Table: mean nearest-neighbour distance, work function and density of states near the Fermi level of films that contain cobalt

This table collects calculated mean nearest-neighbour distance, work function and density of states near the Fermi level for 6 films that contain cobalt. The calculations used vdW-DF-C09 and were carried out in SIESTA 5.4.2.

```
crystal                            film  mean nearest-neighbour distance (Å)  work function (eV)  DOS within 0.2 eV of the Fermi level (states/eV per atom)
Co5Mo4Si6(110)   9 Å, Mo at the surface                                2.310               4.781                                                        0.9
V4Co5Si6(110)     9 Å, V at the surface                                2.297               4.290                                                        0.7
MnFeCo(001)     12 Å, Mn at the surface                                2.402               4.781                                                        1.5
CoSi2(110)       9 Å, Si at the surface                                2.306               4.855                                                        0.6
Fe2Co(001)      12 Å, Fe at the surface                                2.403               4.752                                                        0.9
FeCoRu(001)     12 Å, Ru at the surface                                2.411               5.396                                                        1.5
```

In general, a higher density of states near the Fermi level goes with a larger mean nearest-neighbour distance in this table. Compare V4Co5Si6(110) and CoSi2(110): the density of states near the Fermi level is 0.7 states/eV per atom for V4Co5Si6(110) and 0.6 states/eV per atom for CoSi2(110), so V4Co5Si6(110) has the higher density of states near the Fermi level. Its mean nearest-neighbour distance is nevertheless smaller, at 2.297 Å against 2.306 Å.